# Calculated distance to the site's neighbours and change in volume per atom of oxygen-doped crystals that contain nitrogen

We report the distance to the site's neighbours and change in volume per atom of 9 oxygen-doped crystals that contain nitrogen, calculated at the PBEsol level with VASP.

| crystal | crystal structure | defect | mean distance to neighbours (Å) | change in volume (%) |
|---|---|---|---|---|
| Hf2CN | R-3m | O-doped, cell of 28 atoms | 2.3362 | -0.490 |
| TaMoN | P4/nmm | O-doped, cell of 24 atoms | 2.2493 | 0.220 |
| Ti2InN3 | P-3m1 | O-doped, cell of 24 atoms | 2.2867 | 0.297 |
| InAlN2 | Cm | O-doped, +1% biaxial strain in the (10-10) plane, cell of 32 atoms | 2.1208 | 0.342 |
| Si3N4 | P6_3/m | O-doped, cell of 42 atoms | 1.8018 | 0.361 |
| AlGaIn4N6 | P3m1 | O-doped, cell of 36 atoms | 2.1364 | 0.439 |
| Al5GaP3N3 | Cm | O-doped, cell of 36 atoms | 2.0365 | 0.518 |
| AlN | wurtzite | O-doped, cell of 36 atoms | 1.9473 | 0.875 |
| GaAl3N4 | Pm | O-doped, cell of 32 atoms | 1.9808 | 0.907 |

The change in volume per atom and the distance to the site's neighbours broadly move in opposite directions: where the change in volume per atom is larger, the distance to the site's neighbours is mostly smaller. For O-doped Al5GaP3N3 and O-doped Si3N4 the pattern is reversed: O-doped Al5GaP3N3 leads in change in volume per atom (0.518 % against 0.361 %), yet its distance to the site's neighbours is larger (2.0365 Å against 1.8018 Å). At the two ends of the change in volume per atom range sit O-doped GaAl3N4, with 0.907 %, and O-doped Hf2CN, with -0.490 %. For the 5 crystals that contain aluminium, the change in volume per atom averages 0.616 %. The other crystals average 0.097 %.